The table lists the volume per atom and density of 8 crystals that contain indium, calculated with GFN1-xTB in tblite. The mean atomic masses listed are formula-based values, not calculation results.

```
crystal,mean atomic mass (u),volume per atom (Å³),density (g/cm³)
Al3Ga2InP6 (Pm),43.42,22.411,3.2
Al3InAs2P2 (C2),50.94,22.499,3.8
Ga3InAsP3 (Amm2),61.48,23.372,4.4
GaInP2 (Pca2_1),61.62,24.015,4.3
AlGa2InAs4 (P-4m2),72.62,23.853,5.1
In4AsP3 (P-43m),78.39,26.917,4.8
Ga2InAs3 (I-4m2),79.84,24.542,5.4
In8As5P3 (P2),86.63,27.444,5.2
```

Among the listed crystals, volume per atom is largest for In8As5P3 (27.444 Å³) and smallest for Al3Ga2InP6 (22.411 Å³). A higher mean atomic mass is mostly accompanied by a larger volume per atom. For AlGa2InAs4 and GaInP2 the trend does not hold: AlGa2InAs4 has the higher mean atomic mass (72.62 u, 61.62 u for GaInP2), and its volume per atom of 23.853 Å³ is smaller than the 24.015 Å³ of GaInP2. Mean volume per atom: 22.921 Å³ for the 3 crystals that contain aluminium, 25.258 Å³ for the rest.